For 10 films with (110) faces, electron affinity and band gap were calculated with LAK using VASP 6.6.1 and are tabulated below. Geometries come from a prior relaxation with r2SCAN.

| crystal | crystal structure | film | electron affinity (eV) | band gap (eV) |
|---|---|---|---|---|
| Cs2PtBr6(110) | Fm-3m | 15.0 Å | 5.0 | 1.722 |
| BeSiAs2(110) | I-42d | 15.1 Å | 4.6 | 0.819 |
| BAs(110) | zinc blende | 22.0 Å | 4.6 | 0.723 |
| TiO2(110) | I4_1/amd | 6.7 Å | 4.2 | 2.710 |
| TiCoSb(110) | half-Heusler | 12.5 Å | 4.0 | 0.389 |
| InAs(110) | zinc blende | 8.6 Å | 3.9 | 1.316 |
| InSb(110) | zinc blende | 9.2 Å | 3.7 | 1.057 |
| SnPbTe2(110) | P4/mmm | 9.5 Å | 3.6 | 0.377 |
| ZnTe(110) | zinc blende | 4.3 Å | 2.8 | 2.718 |
| SrSe(110) | rock salt | 8.8 Å | 2.1 | 2.388 |

Here the electron affinity says little about the band gap. Of all entries, Cs2PtBr6(110) has the largest electron affinity and SrSe(110) the smallest electron affinity, at 5.0 eV and 2.1 eV.